Below are 14 crystals that contain arsenic. For each, density and volume per atom were computed with PBE in VASP.

```json
[
  {"crystal": "Al5GaAs2N4 (P3m1)", "density (g/cm³)": 3.954, "volume per atom (Å³)": 14.365},
  {"crystal": "AlGaAsN (P-6m2)", "density (g/cm³)": 4.436, "volume per atom (Å³)": 17.374},
  {"crystal": "AlGa3AsP3 (Amm2)", "density (g/cm³)": 3.895, "volume per atom (Å³)": 21.528},
  {"crystal": "Zn3Sn2PbAs6 (P-4m2)", "density (g/cm³)": 5.635, "volume per atom (Å³)": 26.775},
  {"crystal": "Al2Ga4As3P3 (Cm)", "density (g/cm³)": 4.052, "volume per atom (Å³)": 22.216},
  {"crystal": "Ga4Sb2AsP (Cm)", "density (g/cm³)": 5.003, "volume per atom (Å³)": 26.069},
  {"crystal": "Ta4AsP3 (Cm)", "density (g/cm³)": 11.345, "volume per atom (Å³)": 16.314},
  {"crystal": "ZnGeAs2 (P-4m2)", "density (g/cm³)": 5.080, "volume per atom (Å³)": 23.523},
  {"crystal": "Li2Au2Sn2Sb3As (Fmm2)", "density (g/cm³)": 6.745, "volume per atom (Å³)": 26.720},
  {"crystal": "Ga5AsN4 (Cm)", "density (g/cm³)": 5.829, "volume per atom (Å³)": 13.661},
  {"crystal": "TaMo3As4 (Fmm2)", "density (g/cm³)": 9.555, "volume per atom (Å³)": 16.693},
  {"crystal": "Ga4AsN3 (Pmm2)", "density (g/cm³)": 5.798, "volume per atom (Å³)": 14.171},
  {"crystal": "Zn3Ge3As4F4 (Imm2)", "density (g/cm³)": 4.424, "volume per atom (Å³)": 21.172},
  {"crystal": "Al8As5P3 (Cm)", "density (g/cm³)": 3.153, "volume per atom (Å³)": 22.492}
]
```

The largest volume per atom belongs to Zn3Sn2PbAs6 (26.775 Å³), and the smallest volume per atom to Ga5AsN4 (13.661 Å³). Here the volume per atom of a crystal does not help to predict its density. Density is the mean atomic mass divided by the volume per atom. With mass in u and volume in Å³, multiply by 1.6605 to get g/cm³. Averaged over the 4 crystals that contain nitrogen, the volume per atom is 14.893 Å³. Over all other crystals it is 22.350 Å³.